Magnesium-doped crystals: distance to the site's neighbours and change in volume per atom

Using tblite with GFN1-xTB, we calculated the distance to the site's neighbours and change in volume per atom of 9 magnesium-doped crystals. The results are tabulated here.

| crystal | crystal structure | defect | mean distance to neighbours (Å) | change in volume (%) |
|---|---|---|---|---|
| Al2InAsP2 | P3m1 | Mg-doped, cell of 24 atoms | 2.483 | −0.88 |
| TiC | rock salt | Mg-doped, cell of 54 atoms | 2.209 | −0.78 |
| Al2GaIn2P5 | Cm | Mg-doped, cell of 30 atoms | 2.496 | −0.53 |
| Al4Ga3As7 | R3m | Mg-doped, cell of 42 atoms | 2.504 | −0.18 |
| Ag | fcc | Mg-doped, cell of 27 atoms | 3.005 | 0.28 |
| Al3GaAsP3 | Cm | Mg-doped, −1% biaxial strain in the (001) plane, cell of 32 atoms | 2.484 | 0.35 |
| Al7As5P2 | R3m | Mg-doped, cell of 42 atoms | 2.504 | 0.54 |
| Al2AsP | R3m | Mg-doped, cell of 28 atoms | 2.513 | 0.68 |
| Si5Sn | P3m1 | Mg-doped, cell of 24 atoms | 2.617 | 0.71 |

Among all entries, Mg-doped Si5Sn has the largest change in volume per atom at 0.71 %, while Mg-doped Al2InAsP2 has the smallest at −0.88 %. Crystals with a larger change in volume per atom tend to have a larger distance to the site's neighbours as well. For Mg-doped Al3GaAsP3 and Mg-doped Al4Ga3As7, the trend is reversed: 0.35 % against −0.18 % in change in volume per atom, but 2.484 Å against 2.504 Å in distance to the site's neighbours, so the distance to the site's neighbours of Mg-doped Al3GaAsP3 is smaller.